# Calculated band gap, ionisation energy and electron affinity for films that contain aluminium

Values of band gap, ionisation energy and electron affinity were calculated for 11 films that contain aluminium using PBE in SIESTA and are tabulated here. All structures had previously been relaxed with LDA.

| crystal | crystal structure | film | band gap (eV) | ionisation energy (eV) | electron affinity (eV) |
|---|---|---|---|---|---|
| AlGa4As3P2(11-20) | R3m | 5.9 Å | 0.271 | 5.116 | 4.845 |
| Ga3AlAs4(010) | Cm | 5.9 Å | 0.907 | 5.277 | 4.369 |
| Al3BAs4(11-20) | R3m | 9.6 Å | 0.489 | 4.834 | 4.345 |
| Al4InSbAs4(010) | Imm2 | 8.2 Å | 0.854 | 4.847 | 3.993 |
| AlIn4As2P3(11-20) | R3m | 8.2 Å | 1.287 | 5.060 | 3.773 |
| AlInSbAs(11-20) | P3m1 | 4.3 Å | 1.626 | 5.119 | 3.494 |
| GaAlSb2(11-20) | R3m | 4.3 Å | 1.312 | 4.796 | 3.484 |
| Sc2AlIn3N6(010) | C2/m | 9.5 Å | 0.688 | 3.781 | 3.094 |
| ScAlO3(11-20) | R3c | 7.5 Å | 3.817 | 6.429 | 2.612 |
| ScZnAlO4(11-20) | R3m | 6.4 Å | 3.421 | 5.902 | 2.481 |
| ScAlN2(10-10) | R-3m | 3.5 Å | 1.780 | 4.127 | 2.347 |

ScAlO3(11-20) shows the largest band gap in the table (3.817 eV). The smallest band gap belongs to AlGa4As3P2(11-20) (0.271 eV). The band gap mostly decreases as the electron affinity increases, with some exceptions. The tendency does not hold for AlIn4As2P3(11-20) and Sc2AlIn3N6(010). Although AlIn4As2P3(11-20) has a larger electron affinity (3.773 eV against 3.094 eV), its band gap is larger (1.287 eV against 0.688 eV). Of the crystals listed, 4 contain scandium. Their mean band gap is 2.426 eV, while the others average 0.964 eV.